Using HSE06@PBE in GPAW, we calculated the band gaps of 16 crystals that contain germanium, and the results are collected in the table below. Each structure had first been relaxed with r2SCAN, a separate method from that used for the calculations themselves. The mean atomic mass is given by the formula of each crystal, not by the calculations.

```
crystal	structure	mean atomic mass (u)	band gap (eV)
Li4GeCO6	C2	17.37	6.3
SiGeN2O	Cc	28.95	5.5
GeTe2O6	P2_1/c	47.09	5.5
ZrSi2GeO8	I-42m	29.00	5.4
MgGeO3	Pnma	28.99	4.8
La2MgGeO6	P4/mmm	47.07	4.7
MgGeN2	R-3m	31.24	3.7
GeSnO4	P-42_1m	42.56	2.9
LiAgGeS3	P2_1	47.27	2.9
Si7GeC8	P3m1	22.83	2.8
WGeO4	Pnna	53.41	2.3
Zn2GeSnN4	Pc	47.27	2.2
Cs3AgGe4	Pmmn	99.64	1.4
RbGeI3	R3m	107.76	1.2
Si7Ge	C2/m	33.65	1.1
Ge8Te5Se3	Cm	91.00	0.5
```

As a loose trend, the mean atomic mass is lower in those crystals whose band gap is larger. The trend is not without exceptions. The band gap of GeTe2O6 is larger than that of Si7GeC8, 5.5 eV compared with 2.8 eV, but the mean atomic mass of GeTe2O6 is higher: 47.09 u against 22.83 u. If the table is split in two, the 8 crystals that contain oxygen average 4.7 eV in band gap, while the remaining ones average 2.0 eV.